## Table of formation energies for crystals that contain germanium

The following table gives the formation energies of 8 crystals that contain germanium. The values are results of PBEsol calculations carried out in Quantum ESPRESSO. The column of mean atomic mass derives from the formula alone, not from the calculations.

```json
[
  {"crystal": "Zr2SiGeO8 (I-4)", "mean atomic mass (u)": 34.26, "formation energy (eV/atom)": -2.93},
  {"crystal": "ZrSi3Ge3C (Pmm2)", "mean atomic mass (u)": 50.67, "formation energy (eV/atom)": 0.08},
  {"crystal": "Si6Ge7Sn2C (P3m1)", "mean atomic mass (u)": 57.90, "formation energy (eV/atom)": 0.24},
  {"crystal": "Co3RuSi2Ge2 (Cm)", "mean atomic mass (u)": 59.91, "formation energy (eV/atom)": -0.38},
  {"crystal": "Si2GePb2C3 (Fmm2)", "mean atomic mass (u)": 72.40, "formation energy (eV/atom)": 0.75},
  {"crystal": "MgGeSb2 (R3m)", "mean atomic mass (u)": 85.11, "formation energy (eV/atom)": 0.06},
  {"crystal": "CoIrSiGe (P2_1)", "mean atomic mass (u)": 87.97, "formation energy (eV/atom)": -0.43},
  {"crystal": "Ge2Sn (P3m1)", "mean atomic mass (u)": 87.99, "formation energy (eV/atom)": 0.07}
]
```

No crystal in the table exceeds Si2GePb2C3 in formation energy (0.75 eV/atom), and none falls below Zr2SiGeO8 (-2.93 eV/atom). Whether the mean atomic mass is high or low tells little about the formation energy of these crystals. A mean formation energy of 0.36 eV/atom is found for the 3 crystals that contain carbon, and of -0.72 eV/atom for the rest.